Work function and density of states near the Fermi level in films that contain platinum

This table covers 9 films that contain platinum. It shows work function and density of states near the Fermi level. Each value is a PBEsol result from SIESTA 5.4.2. The geometry was not relaxed here. That step used PBE beforehand.

```
crystal           crystal structure                    film  work function (eV)  DOS within 0.2 eV of the Fermi level (states/eV per atom)
PdPtF6(11-20)                   R-3                   5.3 Å               7.786                                                        1.4
VPt3(111)                Cu3Au type                  11.3 Å               5.328                                                        1.2
Ni3Pt(111)                        –  8 Å, Pt at the surface               5.080                                                        1.7
Co2PdPt(110)                   Pmmm                   8.7 Å               5.029                                                        1.3
Pt3Te4(10-11)                  R-3m                   6.9 Å               4.735                                                        0.4
Pt2SiGe(100)                 Pmn2_1                   5.5 Å               4.724                                                        0.5
Ni3Pd2PtSi3(010)               Amm2                  10.6 Å               4.694                                                        0.3
PtSi(001)                      Pnma                   6.0 Å               4.692                                                        0.5
Fe3Pd2Pt(110)                P4/mmm                   3.8 Å               4.612                                                        1.0
```

PdPtF6(11-20) has the largest work function in the table, at 7.786 eV. Fe3Pd2Pt(110) has the smallest work function, at 4.612 eV. As a rule, a higher density of states near the Fermi level goes with a larger work function. Some crystals may not follow it. Fe3Pd2Pt(110) goes against this. Its density of states near the Fermi level is higher than that of Pt3Te4(10-11), 1.0 states/eV per atom against 0.4 states/eV per atom. Yet its work function is smaller: 4.612 eV against 4.735 eV.